# Computed mean nearest-neighbour distance, electron affinity, surface energy and minimum direct gap for films with (010) faces

The table lists the mean nearest-neighbour distance, electron affinity, surface energy and minimum direct gap of 9 films with (010) faces. All values were calculated with r2SCAN in the unnamed plane-wave code.

| crystal | crystal structure | film | mean nearest-neighbour distance (Å) | electron affinity (eV) | surface energy (J/m²) | minimum direct gap (eV) |
|---|---|---|---|---|---|---|
| AlBN2(010) | Pmc2_1 | 15.1 Å | 1.657 | 2.85 | 3.0 | 2.620 |
| SrZnO2(010) | Pnma | 5.0 Å | 2.001 | 2.59 | 1.6 | 1.514 |
| HfO2(010) | Pnma | 4.9 Å | 2.006 | 2.67 | 1.1 | 5.249 |
| TaAlO4(010) | Pbcn | 5.6 Å | 1.796 | 2.79 | 1.0 | 5.118 |
| Mg6Se5S(010) | C2/m | 5.7 Å | 2.624 | 4.02 | 0.9 | 0.794 |
| Nb2O5(010) | Pmmn | 19.3 Å | 1.857 | 4.43 | 0.8 | 2.263 |
| In3AsP2(010) | Imm2 | 12.6 Å | 2.554 | 4.11 | 0.7 | 1.151 |
| BaSe2(010) | C2/c | 12.0 Å | 2.691 | 3.21 | 0.6 | 0.985 |
| AgSbSe(010) | Pnma | 4.3 Å | 2.546 | 4.62 | 0.3 | 0.518 |

The largest electron affinity belongs to AgSbSe(010) (4.62 eV), the smallest electron affinity to SrZnO2(010) (2.59 eV). Crystals with a larger electron affinity tend to have a lower surface energy.

AlBN2(010) and HfO2(010) go against this. AlBN2(010) has the larger electron affinity (2.85 eV against 2.67 eV), yet its surface energy is higher (3.0 J/m² against 1.1 J/m²). The mean electron affinity is 3.95 eV among the 3 crystals that contain selenium and 3.24 eV among the others.